Here we give the surface energy, mean nearest-neighbour distance, electron affinity and band gap of 9 films with (110) faces that contain sulfur. The values come from PBEsol calculations in VASP 6.6.1.

```
crystal        crystal structure    film  surface energy (J/m²)  mean nearest-neighbour distance (Å)  electron affinity (eV)  band gap (eV)
Ba2MgSO6(110)              Fm-3m  11.0 Å                    1.1                                1.938                     3.8            1.2
SiS2(110)                  I-42d   9.5 Å                    0.7                                2.084                     4.3            2.4
ZnS(110)             zinc blende   5.7 Å                    0.6                                2.268                     3.7            2.3
AgGaS2(110)                I-42d  12.0 Å                    0.4                                2.307                     4.4            1.6
TiSnS4(110)                 Imma   5.0 Å                    0.4                                2.343                     5.3            0.7
HgS(110)             zinc blende   4.2 Å                    0.2                                2.460                     4.3            1.2
SnSeS(110)                  Imma   5.3 Å                    0.3                                2.519                     4.7            1.0
SnS(110)                    Pnma   3.8 Å                    0.3                                2.603                     4.3            0.9
PbSnS2(110)               P4/mmm   8.7 Å                    0.3                                2.801                     3.6            0.2
```

The band gap ranges from 0.2 eV for PbSnS2(110) to 2.4 eV for SiS2(110). In most cases, a crystal with a larger mean nearest-neighbour distance has a smaller band gap. This is a tendency, not a law. Compare ZnS(110) and Ba2MgSO6(110): mean nearest-neighbour distance 2.268 Å and 1.938 Å, band gap 2.3 eV and 1.2 eV. Here the crystal with the larger mean nearest-neighbour distance has the larger band gap, against the trend. The same happens with SnSeS(110) and TiSnS4(110). Here SnSeS(110) has the larger mean nearest-neighbour distance (2.519 Å, while TiSnS4(110) has 2.343 Å). Still, SnSeS(110) has the larger band gap: 1.0 eV against 0.7 eV. The band gap averages 0.7 eV over the 4 crystals that contain tin. Over the other crystals it averages 1.7 eV.